## The volume per atom and density of crystals that contain tantalum

The table lists the volume per atom and density of 9 crystals that contain tantalum, calculated with MACE-MPA-0 in MACE. The mean atomic mass is not a calculated result but follows from the chemical formula.

```
crystal    structure  volume per atom (Å³)  mean atomic mass (u)  density (g/cm³)
TaCrO4         I-4m2                 12.46                    49            6.598
ZrTaVSi6          P2                 14.52                    55            6.246
HfTaVSi6          P2                 14.49                    64            7.372
TaFeN2         P-6m2                 10.38                    66           10.592
Ta2PbO6           R3                 14.04                    74            8.740
TaNbGaCo3      P-6m2                 13.18                    87           10.924
TaCo3         I4/mmm                 12.33                    89           12.046
Ta3W2C5         R-3m                 10.89                    97           14.804
TaAs2           C2/m                 18.24                   110           10.041
```

Among these crystals, the density of Ta3W2C5 is highest, at 14.804 g/cm³. That of ZrTaVSi6 is lowest, at 6.246 g/cm³. In most cases, the density is higher where the mean atomic mass is higher. TaAs2 departs from this trend: its mean atomic mass of 110 u exceeds the 87 u of TaNbGaCo3, yet its density of 10.041 g/cm³ is lower than the 10.924 g/cm³ of TaNbGaCo3. Comparing TaAs2 with TaNbGaCo3, the former has the heavier atoms yet the lower density. The difference in volume per atom, 18.24 Å³ versus 13.18 Å³, explains this.